# Results for crystals that contain barium: density and minimum optical phonon frequency

Calculations with PET-OMAD-S, performed in UPET 0.3.1, provide the density and minimum optical phonon frequency of the 7 crystals that contain barium tabulated below. Mean atomic masses are also listed. They follow from the formula of each crystal rather than from the calculations.

| crystal | structure | mean atomic mass (u) | density (g/cm³) | min. optical phonon at Γ (cm⁻¹) |
|---|---|---|---|---|
| BaHfPt2 | Amm2 | 176.50 | 11.7 | 52.6 |
| BaLi3GaTe4 | P-43m | 82.03 | 4.2 | 41.6 |
| RbBa2PCl2 | P-6m2 | 77.00 | 3.7 | 40.8 |
| Ba4Ta2O9 | P6_3/m | 70.35 | 6.7 | 34.5 |
| Ba2NiPtSe6 | P-3m1 | 100.23 | 6.8 | 16.5 |
| Ba3In2Cl2O5 | I4/mmm | 66.04 | 5.9 | 14.5 |
| BaSr2TiWO8 | R3m | 51.71 | 5.5 | -73.0 |

Of all crystals listed, BaHfPt2 shows the highest minimum optical phonon frequency (52.6 cm⁻¹). At the other end of the range stands BaSr2TiWO8, with -73.0 cm⁻¹. The data suggest that minimum optical phonon frequency and mean atomic mass are linked, in the sense that a higher mean atomic mass is mostly found together with a higher minimum optical phonon frequency. The trend does not hold for all pairs. The minimum optical phonon frequency of RbBa2PCl2 is higher than that of Ba2NiPtSe6 (40.8 cm⁻¹ against 16.5 cm⁻¹), but its mean atomic mass is lower (77.00 u against 100.23 u). For the rest of the table the mean minimum optical phonon frequency is 37.9 cm⁻¹, whereas for the 3 crystals that contain oxygen it is -8.0 cm⁻¹. By convention, imaginary phonon frequencies appear in the table with a negative sign. A structure exhibiting one or more of them is not stable in its present form.